## Summary of maximum atomic spin moment and maximum gap near the Fermi level in point defects in crystals that contain tellurium

Using VASP with r2SCAN, we computed maximum atomic spin moment and maximum gap near the Fermi level for 11 point defects in crystals that contain tellurium. The values follow.

```
crystal      crystal structure                                       defect  max. spin moment of an atom (μB)  max. gap near the Fermi level (eV)
Cs2MnTe2                  C2/c                   Ag-doped, cell of 30 atoms                              4.31                                2.19
Zn3TeO6                     R3                                     16.7% Fe                              3.87                                1.01
ZnTe               zinc blende                   Co-doped, cell of 54 atoms                              2.35                                0.98
In4CuAg3Te8                P-4                   Zr-doped, cell of 32 atoms                              0.55                                0.63
BeTeO4                     I-4                 Te vacancy, cell of 29 atoms                              0.41                                1.75
K2Te              antifluorite                   Sb-doped, cell of 24 atoms                              0.30                                1.64
Mg3Te2Se                 I-4m2  Mg vacancy (next to 4 Te), cell of 29 atoms                              0.24                                2.14
Ga2Ag2Te3S                  C2                   As-doped, cell of 32 atoms                              0.24                                0.61
MgCdTe2                   P3m1                   Sb-doped, cell of 36 atoms                              0.19                                1.53
BaTe2O6                   Cmcm                    K-doped, cell of 36 atoms                              0.18                                1.63
CdTe               zinc blende          Cd-on-Te antisite, cell of 32 atoms                              0.14                                1.08
```

The maximum gap near the Fermi level spans from 0.61 eV for As-doped Ga2Ag2Te3S to 2.19 eV for Ag-doped Cs2MnTe2. Sorting by the maximum gap near the Fermi level gives no clear trend in the maximum atomic spin moment.